**Table of minimum direct gap and longitudinal speed of sound for crystals that contain strontium**

I ran PBE calculations in the unnamed code for 16 crystals that contain strontium and collected their minimum direct gap and longitudinal speed of sound in the table below.

```
crystal              structure  minimum direct gap (eV)  longitudinal speed of sound (km/s)
SrSn3Te4                 Pm-3m                      0.3                                3.44
SrMn2O4                 I4_1/a                      1.2                                5.73
SrSn2PbO6                 Pmm2                      1.8                                5.43
SrCaSn2O6                 Pmm2                      1.9                                6.17
SrTiO3                  I4/mcm                      1.9                                7.54
Sr2HfPbO6                Fm-3m                      2.3                                5.54
SrCaTi2O6                 Pmm2                      2.4                                6.42
BaSrHfTiO6               F-43m                      2.5                                6.60
SrTi2PbO6                 Pmm2                      2.9                                4.39
SrHf2SnO6                 Pmm2                      3.2                                5.18
SrZrO3        cubic perovskite                      3.6                                7.24
BaSr2MgGe2O8             P-3m1                      3.8                                5.58
Sr4Hf3O10               I4/mmm                      3.9                                6.02
SrWO4                 I4_1/amd                      4.5                                4.08
SrClF                   P4/nmm                      5.9                                4.48
SrCa2F6                 I4/mmm                      7.1                                5.82
```

There is no consistent pattern linking longitudinal speed of sound to minimum direct gap among these entries. I find the highest longitudinal speed of sound for SrTiO3, 7.54 km/s, and the lowest longitudinal speed of sound for SrSn3Te4, 3.44 km/s. Taking only the 13 crystals that contain oxygen, I get a mean longitudinal speed of sound of 5.84 km/s, compared with 4.58 km/s for all other entries. A close match in longitudinal speed of sound does not mean a close match in minimum direct gap. SrMn2O4 (5.73 km/s) and SrCa2F6 (5.82 km/s) show this, with minimum direct gaps of 1.2 eV and 7.1 eV.